The table below gives the mean nearest-neighbour distance, surface energy and density of states near the Fermi level of 16 films with (10-10) faces, all calculated with PBE in GPAW 26.7.0.

| crystal | crystal structure | film | mean nearest-neighbour distance (Å) | surface energy (J/m²) | DOS within 0.2 eV of the Fermi level (states/eV per atom) |
|---|---|---|---|---|---|
| Li5Bi(10-10) | R32 | 6.1 Å | 2.83 | 0.36 | 0.4 |
| CoGe2(10-10) | CdI2 type | 5.3 Å | 2.40 | 0.37 | 0.7 |
| LiAuSn(10-10) | P6_3/mmc | 8.2 Å | 2.83 | 0.87 | 0.3 |
| CaGa2(10-10) | P6_3/mmc | 15.7 Å | 2.83 | 1.20 | 0.5 |
| Hf3As2S3(10-10) | P-62m | 18.6 Å | 2.53 | 1.33 | 0.1 |
| CoSn(10-10) | P6/mmm | 6.1 Å | 2.54 | 1.43 | 1.2 |
| Al6Cu2Ru(10-10) | P-3m1 | 10.6 Å | 2.48 | 1.46 | 0.5 |
| Al5Mo(10-10) | P6_322 | 8.5 Å | 2.68 | 1.90 | 0.5 |
| CoRh(10-10) | R-3m | 4.6 Å | 2.46 | 2.15 | 1.5 |
| MoC(10-10) | NiAs type | 7.6 Å | 2.13 | 2.17 | 0.4 |
| Ti2CrN3(10-10) | P-3m1 | 5.2 Å | 1.91 | 2.37 | 0.4 |
| Zr2CN(10-10) | R-3m | 3.8 Å | 2.14 | 2.48 | 0.4 |
| RbC8(10-10) | P6/mmm | 8.6 Å | 1.61 | 2.49 | 0.5 |
| Nb2C(10-10) | CdI2 type | 5.4 Å | 2.13 | 3.04 | 1.0 |
| Ta2VC3(10-10) | P-3m1 | 8.1 Å | 2.04 | 3.24 | 0.4 |
| TiVC2(10-10) | R-3m | 5.2 Å | 1.94 | 3.65 | 0.6 |

The surface energy ranges from 0.36 J/m² for Li5Bi(10-10) up to 3.65 J/m² for TiVC2(10-10). The table suggests that the mean nearest-neighbour distance tends to be smaller in crystals whose surface energy is higher, at least as a rule. The trend breaks down for Al5Mo(10-10) and CoGe2(10-10). Although Al5Mo(10-10) has the higher surface energy of the two (1.90 J/m² and 0.37 J/m²), its mean nearest-neighbour distance is larger than that of CoGe2(10-10) (2.68 Å and 2.40 Å). Although Zr2CN(10-10) and RbC8(10-10) share nearly the same surface energy, 2.48 J/m² against 2.49 J/m², the mean nearest-neighbour distance of Zr2CN(10-10) is 2.14 Å and that of RbC8(10-10) is 1.61 Å, a clear difference. If you take the 6 crystals that contain carbon, their mean surface energy comes to 2.85 J/m², against 1.34 J/m² for the remainder.